Crystals that contain nitrogen: band gaps

The band gaps of 7 crystals that contain nitrogen were computed at the r2SCAN level with VASP 6.6.1. The table below collects the results. These calculations started from structures that had already been relaxed with rVV10. The mean atomic mass required no calculation. It was determined from the formula of each crystal.

| crystal | structure | band gap (eV) | mean atomic mass (u) |
|---|---|---|---|
| BN | P6_3/mmc | 4.217 | 12.41 |
| AlGa2B2N5 | Imm2 | 3.373 | 25.81 |
| AlGaB2N4 | Pmm2 | 2.885 | 21.79 |
| AlN | P-6m2 | 2.414 | 20.49 |
| MnBrN | P-6m2 | 0.771 | 49.62 |
| AlGaSbN | R3m | 0.000 | 58.12 |
| GaBSbN | R3m | 0.000 | 54.08 |

The 4 crystals that contain boron had a mean band gap of 2.619 eV, the others one of 1.062 eV. Crystals with a higher mean atomic mass mostly had a smaller band gap. Against this tendency, the band gap of AlGa2B2N5 (3.373 eV) was larger than that of AlN (2.414 eV), even though its mean atomic mass was higher (25.81 u against 20.49 u).